For 13 crystals of two elements, the longitudinal speed of sound, Debye temperature and elastic constant C11 were calculated with PET-MAD-S 1.6 using UPET 0.3.1, and the table gives the results.

\begin{tabular}{lrrr}
\hline
crystal & longitudinal speed of sound (km/s) & elastic Debye temperature (K) & C11 (GPa) \\
\hline
TlCl (CsCl type) & 2.4 & 135.49 & 45.6 \\
Sn3P4 (P6\_3/m) & 4.3 & 234.86 & 73.1 \\
ThSn3 (Cu3Au type) & 3.4 & 169.74 & 90.5 \\
SrIn2 (P6/mmm) & 3.5 & 224.97 & 98.0 \\
LuHg (CsCl type) & 3.0 & 176.37 & 98.9 \\
Si7Pb (I-42m) & 6.0 & 405.71 & 119.9 \\
LaRh2 (cubic Laves) & 4.4 & 260.56 & 171.3 \\
InRh (CsCl type) & 4.4 & 280.19 & 175.9 \\
LuH2 (fluorite) & 4.7 & 457.41 & 194.8 \\
Al5Pt (I4/mcm) & 6.0 & 433.25 & 206.5 \\
InPd5 (R32) & 4.2 & 250.36 & 213.7 \\
InC (rock salt) & 5.4 & 390.85 & 246.7 \\
TiRu (CsCl type) & 6.0 & 470.60 & 390.6 \\
\hline
\end{tabular}

In most pairs, the crystal with the higher elastic constant C11 also has the higher Debye temperature. The tendency fails for InPd5 and Si7Pb. Although InPd5 has the higher elastic constant C11, 213.7 GPa against 119.9 GPa, its Debye temperature of 250.36 K is lower than the 405.71 K of Si7Pb. The comparison of InC with LuH2 gives one more exception. Although InC has the higher elastic constant C11 (246.7 GPa against 194.8 GPa), its Debye temperature is lower than that of LuH2 (390.85 K against 457.41 K).